This table collects LDA+U results for the density, band gap and lattice parameter a of 6 crystals of space group P4_2/mnm. I performed the calculations with VASP. Note on the mass column: these values follow from the formulas and were not computed.

\begin{tabular}{lrrrr}
\hline
crystal & density (g/cm³) & band gap (eV) & mean atomic mass (u) & a (Å) \\
\hline
SiO2 & 4.3 & 5.7 & 20 & 4.163 \\
TiO2 & 4.2 & 2.3 & 27 & 4.593 \\
NbO2 & 5.9 & 0.0 & 42 & 4.932 \\
MoO2 & 6.2 & 0.0 & 43 & 4.633 \\
HfO2 & 9.6 & 3.9 & 70 & 4.777 \\
WO2 & 11.0 & 0.0 & 72 & 4.940 \\
\hline
\end{tabular}

A larger band gap mostly goes along with a smaller lattice parameter a in this set. An exception: HfO2 has a larger band gap than TiO2 (3.9 eV against 2.3 eV), yet its lattice parameter a of 4.777 Å is larger than the 4.593 Å of TiO2.